Below are the calculated densities of 9 crystals with the rock-salt structure that contain phosphorus. The calculations used r2SCAN as implemented in the unnamed plane-wave code. The mean atomic mass in the table comes from the formula of each crystal rather than from the calculations.

| crystal | mean atomic mass (u) | density (g/cm³) |
|---|---|---|
| ReP | 108.6 | 12.32 |
| BiP | 120.0 | 8.08 |
| InP | 72.9 | 5.84 |
| SbP | 76.4 | 5.78 |
| CuP | 47.3 | 5.62 |
| FeP | 43.4 | 5.21 |
| AsP | 52.9 | 5.09 |
| YP | 59.9 | 4.34 |
| BP | 20.9 | 3.44 |

There is a general tendency for a higher density to go with a higher mean atomic mass. A departure from this pattern is seen for CuP and YP. Their densities are 5.62 g/cm³ and 4.34 g/cm³, so CuP has the higher density, but the mean atomic masses are 47.3 u and 59.9 u, so the mean atomic mass of CuP is lower. Density equals mean atomic mass over volume per atom. The atoms of YP are heavier than those of CuP, but they also take up more room, 22.9 Å³ compared with 14.0 Å³, and this is what makes YP the less dense crystal.